The table lists the defect formation energy, density of states near the Fermi level, outward shift of the neighbours and maximum shift of a host atom of 15 point defects in crystals that contain bismuth, all calculated with PBE in VASP.

| crystal | crystal structure | defect | defect formation energy (eV) | DOS within 0.4 eV of the Fermi level (states/eV per atom) | mean outward shift of neighbours (Å) | max. shift of a host atom (Å) |
|---|---|---|---|---|---|---|
| YRuBi | half-Heusler | Bi-on-Ru antisite, cell of 24 atoms | -0.6 | 0.881 | 0.27 | 0.401 |
| Zr5Bi3As | P6_3/mcm | Zr vacancy (8-fold site), cell of 35 atoms | 0.7 | 0.597 | -0.09 | 0.133 |
| RuBiO3 | R3c | Bi-on-Ru antisite, cell of 30 atoms | 0.1 | 0.474 | 0.19 | 0.421 |
| InBiSb2Te6 | Imm2 | Te vacancy (site 5 of 6), cell of 29 atoms | 1.2 | 0.465 | -0.22 | 0.683 |
| Mg14AlBi | P-6m2 | Mg vacancy (next to 2 Al and 10 Mg), cell of 31 atoms | 0.8 | 0.451 | -0.05 | 0.179 |
| Li2ZrRh4Bi | R-3m | Li-on-Zr antisite, cell of 32 atoms | 2.6 | 0.404 | -0.02 | 0.052 |
| Lu2AgIrBi2 | R3m | Lu-on-Ir antisite, cell of 24 atoms | 4.0 | 0.390 | 0.18 | 0.350 |
| BaHfBiSb | R3m | Ba-on-Hf antisite, cell of 28 atoms | -0.2 | 0.333 | 0.34 | 0.371 |
| MgSnBi2 | R3m | Bi vacancy (next to 3 Mg and 1 Sn), cell of 27 atoms | 0.7 | 0.260 | -0.41 | 0.599 |
| CuBiTeO | P4/nmm | Bi vacancy, cell of 31 atoms | 0.2 | 0.259 | 0.20 | 0.206 |
| BiSb3Te6 | Cm | Sb vacancy (site 2 of 3), cell of 29 atoms | 1.3 | 0.241 | 0.07 | 0.593 |
| Ga2InBi3 | P3m1 | Bi-on-Ga antisite (site 2 of 2), cell of 24 atoms | 0.7 | 0.224 | 0.26 | 0.300 |
| Al4Bi2SbP | P3m1 | P vacancy, cell of 31 atoms | 2.8 | 0.188 | -0.33 | 1.197 |
| LaLuPt2Bi2 | R3m | Pt vacancy (next to 4 Bi, 1 La and 3 Lu), cell of 23 atoms | 1.8 | 0.139 | -0.05 | 0.130 |
| Bi2TeO2 | I4/mmm | Te-on-Bi antisite, cell of 25 atoms | 1.8 | 0.127 | -0.12 | 0.152 |

There is no clear pattern between maximum shift of a host atom and outward shift of the neighbours across these crystals. The maximum shift of a host atom barely separates the Bi vacancy in MgSnBi2 (0.599 Å) from the Sb vacancy in BiSb3Te6 (0.593 Å). The outward shift of the neighbours does: -0.41 Å against 0.07 Å. The largest maximum shift of a host atom belongs to the P vacancy in Al4Bi2SbP, at 1.197 Å, and the smallest maximum shift of a host atom to the Li-on-Zr antisite in Li2ZrRh4Bi, at 0.052 Å. The defects are neutral, and their energies refer to atoms exchanged with the pure elements.